Calculations with revTPSS in VASP 6.6.1 provide the Fermi velocity, volume per atom and density of states near the Fermi level of the 14 crystals of two elements shown in the table below.

| crystal | mean Fermi velocity (×10⁵ m/s) | volume per atom (Å³) | DOS within 0.2 eV of the Fermi level (states/eV per atom) |
|---|---|---|---|
| GePb (zinc blende) | 8.239 | 32.346 | 0.178 |
| ZnCu (CsCl type) | 13.595 | 12.047 | 0.241 |
| AgSn (R-3m) | 12.987 | 20.912 | 0.320 |
| Li3Au (Fm-3m) | 7.260 | 15.289 | 0.326 |
| AgSn (NiAs type) | 11.629 | 22.372 | 0.358 |
| SiGe (NiAs type) | 10.901 | 17.567 | 0.370 |
| Si3C (R-3m) | 6.956 | 15.242 | 0.398 |
| GaNi (CsCl type) | 7.453 | 11.758 | 0.417 |
| CaGe2 (I4/mmm) | 8.680 | 21.551 | 0.426 |
| BeNi (CsCl type) | 4.495 | 8.605 | 0.474 |
| MnPt (CsCl type) | 6.493 | 14.680 | 0.524 |
| TlBi (R-3m) | 9.802 | 29.993 | 0.596 |
| Ca3Ga (Fm-3m) | 3.879 | 30.038 | 0.708 |
| NbRu (CsCl type) | 3.401 | 15.598 | 1.527 |

At the extremes of the table are GePb, whose volume per atom of 32.346 Å³ is the largest volume per atom listed, and BeNi, whose volume per atom of 8.605 Å³ is the smallest volume per atom. The volume per atom and the Fermi velocity show no discernible correlation here. TlBi and Ca3Ga have nearly the same volume per atom, 29.993 Å³ and 30.038 Å³, yet clearly different values of Fermi velocity, 9.802 ×10⁵ m/s and 3.879 ×10⁵ m/s.